Crystals that contain tin: effective electron mass and mean nearest-neighbour distance

Calculated values of effective electron mass and mean nearest-neighbour distance for 6 crystals that contain tin follow. Method: vdW-DF-cx. Program: SIESTA 5.4.2. Mean atomic masses follow from the formulas, not from the calculations.

```
crystal,structure,mean atomic mass (u),electron mass (mₑ),mean nearest-neighbour distance (Å)
SnBN2Cl,I-4m2,38.60,0.21,1.805
SnCl4,P2/c,52.10,0.77,2.440
TiSn3O8,I-42m,44.33,0.32,1.994
GeSnS4,P-3m1,53.26,0.38,2.532
GeSnO4,Pmn2_1,42.56,0.15,1.964
SnSiO4,Cmmm,35.13,0.24,1.855
```

Mean nearest-neighbour distance and effective electron mass tend to rise together: a larger mean nearest-neighbour distance mostly means a larger effective electron mass. The tendency fails for GeSnS4 compared with SnCl4: mean nearest-neighbour distance 2.532 Å against 2.440 Å, yet effective electron mass 0.38 mₑ against 0.77 mₑ, so its effective electron mass is smaller despite its larger mean nearest-neighbour distance.